# Table of birefringence, Poisson's ratio, effective electron mass and Young's modulus for crystals that contain aluminium

VASP was used to calculate birefringence, Poisson's ratio, effective electron mass and Young's modulus at the PBEsol level for 9 crystals that contain aluminium, and the table reports the values obtained.

```
crystal       structure  birefringence, extraordinary less ordinary index  Poisson's ratio  electron mass (mₑ)  Young's modulus (GPa)
BaSrTaAlO6        F-43m                                            0.0000            0.245                0.80                    275
MgZnAl4Te8        F-43m                                            0.0000            0.319                0.60                     57
Al2GaB3N6          P3m1                                            0.0248            0.265                0.58                    356
LuScAl2O6         P-3m1                                           -0.0689            0.287                0.41                    254
AlN           rock salt                                            0.0000            0.163                0.39                    532
YAl4N5             I4/m                                            0.0277            0.228                0.39                    360
Zn2AlPN4            I-4                                           -0.0393            0.267                0.35                    278
AlP         zinc blende                                            0.0000            0.276                0.32                    117
AlIn3P4           P-43m                                            0.0000            0.289                0.11                     91
```

Of all entries, BaSrTaAlO6 has the largest effective electron mass, 0.80 mₑ, and AlIn3P4 the smallest, 0.11 mₑ. From these data, no systematic connection between effective electron mass and Poisson's ratio can be stated. Mean effective electron mass: 0.26 mₑ for the 3 crystals that contain phosphorus, 0.53 mₑ for the remaining crystals.